Results: electron affinity, ionisation energy and band gap for films that contain selenium

This table holds the electron affinity, ionisation energy and band gap of 15 films that contain selenium, calculated with PBEsol in GPAW with local orbitals.

| crystal | crystal structure | film | electron affinity (eV) | ionisation energy (eV) | band gap (eV) |
|---|---|---|---|---|---|
| Hg2TeSe(110) | – | 9 Å, Te at the surface | 4.2 | 4.73 | 0.50 |
| PbSe(001) | rock salt | 15.4 Å | 3.7 | 4.32 | 0.59 |
| Pb6SeS5(10-10) | P-3m1 | 3.6 Å | 3.6 | 4.35 | 0.80 |
| GaAgTeSe(11-20) | P3m1 | 5.8 Å | 4.3 | 5.31 | 0.96 |
| CdSe(10-10) | wurtzite | 14.9 Å | 4.7 | 5.74 | 1.04 |
| GeSnSeS(11-20) | R3m | 4.0 Å | 3.7 | 4.76 | 1.09 |
| Pb2SeS(11-20) | R-3m | 8.5 Å | 3.4 | 4.51 | 1.12 |
| Bi2Sb2Te5Se(010) | Cm | 4.3 Å | 3.5 | 4.65 | 1.20 |
| Pb3SeS2(010) | Immm | 6.0 Å | 3.0 | 4.40 | 1.39 |
| Cd5Se2S3(110) | – | 10 Å, Se at the surface | 4.3 | 5.72 | 1.40 |
| MgHgTeSe(11-20) | P3m1 | 6.7 Å | 4.1 | 5.69 | 1.57 |
| NaInTeSe(100) | C2/m | 8.0 Å | 4.0 | 5.78 | 1.79 |
| ZnCdTeSe(11-20) | P3m1 | 6.4 Å | 3.7 | 5.57 | 1.87 |
| Zn5Se2S3(110) | – | 10 Å, Se at the surface | 3.6 | 5.70 | 2.15 |
| MgSe(110) | zinc blende | 6.3 Å | 3.4 | 6.04 | 2.61 |

As a rule in this table, a larger band gap goes together with a higher ionisation energy. I note Pb3SeS2(010) against GaAgTeSe(11-20) as an exception: the band gap is 1.39 eV vs. 0.96 eV, so the band gap of Pb3SeS2(010) is larger, while its ionisation energy, 4.40 eV, is lower than the 5.31 eV I get for GaAgTeSe(11-20). Taking only the 4 crystals that contain lead, I get a mean ionisation energy of 4.39 eV, against 5.43 eV for all other entries.